The table lists the calculated minimum direct gaps of 7 crystals of space group P-6m2, obtained with optB88-vdW in VASP 6.6.1. Before the calculations, each structure was relaxed with PBE+D3(BJ). The column of mean atomic mass comes from the formula, not from the calculations.

| crystal | mean atomic mass (u) | minimum direct gap (eV) |
|---|---|---|
| InSe | 96.9 | 0.206 |
| In2SeS | 85.2 | 0.408 |
| WMoSe2S2 | 83.6 | 0.698 |
| GaInSeS | 73.9 | 0.533 |
| WMo3Se2S6 | 68.5 | 0.868 |
| Ga2SeS | 62.6 | 0.998 |
| Al2SeS | 41.2 | 2.449 |

In the table, the largest minimum direct gap belongs to Al2SeS (2.449 eV) and the smallest minimum direct gap to InSe (0.206 eV). Where the minimum direct gap is larger, the mean atomic mass is mostly lower. WMoSe2S2 runs against this tendency: its minimum direct gap is larger than that of GaInSeS (0.698 eV vs. 0.533 eV), but its mean atomic mass is higher (83.6 u vs. 73.9 u). For the 3 crystals that contain indium, the mean minimum direct gap is 0.382 eV, compared with 1.253 eV for the rest.